This table collects calculated formation energy and density for 12 crystals of space group Im-3m that contain platinum. The method throughout is r2SCAN, and the program is VASP 6.6.1.

| crystal | formation energy (eV/atom) | density (g/cm³) |
|---|---|---|
| Tl4Pt | 0.09 | 11.527 |
| Zr4Pt7Ge6 | −0.76 | 12.509 |
| Ag4Pt | 0.40 | 9.376 |
| Cd7Pt3 | −0.25 | 10.713 |
| In7Pt3 | −0.53 | 10.704 |
| Ga7Pt3 | −0.56 | 10.469 |
| Hg4Pt | −0.13 | 13.222 |
| Au4Pt | 0.37 | 15.058 |
| In4Pt | −0.18 | 8.633 |
| Pt3Sn7 | −0.25 | 10.324 |
| Zn7Pt3 | −0.30 | 10.189 |
| Li4Pt | −0.24 | 3.853 |

Of the crystals listed, Ag4Pt has the highest formation energy, at 0.40 eV/atom, and Zr4Pt7Ge6 has the lowest formation energy, at −0.76 eV/atom. The density does not follow the formation energy in any clear way across the crystals listed.